Calculations with PBE in CP2K provided the minimum optical phonon frequency, lattice parameter c, maximum zone-centre phonon frequency without LO shift and mean nearest-neighbour distance of the 11 crystals with the hcp structure listed here.

<table>
<tr><th>crystal</th><th>min. optical phonon at Γ (cm⁻¹)</th><th>c (Å)</th><th>max. phonon at Γ, no LO shift (cm⁻¹)</th><th>mean nearest-neighbour distance (Å)</th></tr>
<tr><td>Cs</td><td>13.96</td><td>8.894</td><td>36.1</td><td>5.484</td></tr>
<tr><td>K</td><td>29.41</td><td>7.816</td><td>74.3</td><td>4.666</td></tr>
<tr><td>Pb</td><td>25.02</td><td>5.862</td><td>65.5</td><td>3.553</td></tr>
<tr><td>Sc</td><td>129.52</td><td>5.167</td><td>224.3</td><td>3.218</td></tr>
<tr><td>Au</td><td>36.84</td><td>4.887</td><td>134.4</td><td>2.908</td></tr>
<tr><td>Nb</td><td>-72.54</td><td>5.245</td><td>233.9</td><td>2.875</td></tr>
<tr><td>W</td><td>31.78</td><td>4.945</td><td>212.0</td><td>2.771</td></tr>
<tr><td>Rh</td><td>151.03</td><td>4.394</td><td>240.0</td><td>2.705</td></tr>
<tr><td>Os</td><td>165.82</td><td>4.342</td><td>218.2</td><td>2.689</td></tr>
<tr><td>Cu</td><td>93.12</td><td>4.218</td><td>225.2</td><td>2.583</td></tr>
<tr><td>Fe</td><td>239.30</td><td>3.900</td><td>327.6</td><td>2.414</td></tr>
</table>

Of the crystals listed, Cs has the largest lattice parameter c (8.894 Å) and Fe the smallest (3.900 Å). Crystals with a larger mean nearest-neighbour distance mostly have a larger lattice parameter c as well. Sc and Nb run against this tendency. The mean nearest-neighbour distance is 3.218 Å for Sc and 2.875 Å for Nb, but the lattice parameter c of Sc, 5.167 Å, is smaller than that of Nb, 5.245 Å.

The phonon frequencies below follow the usual convention of giving imaginary values as negative numbers. Any such value means the structure is not stable in its present form.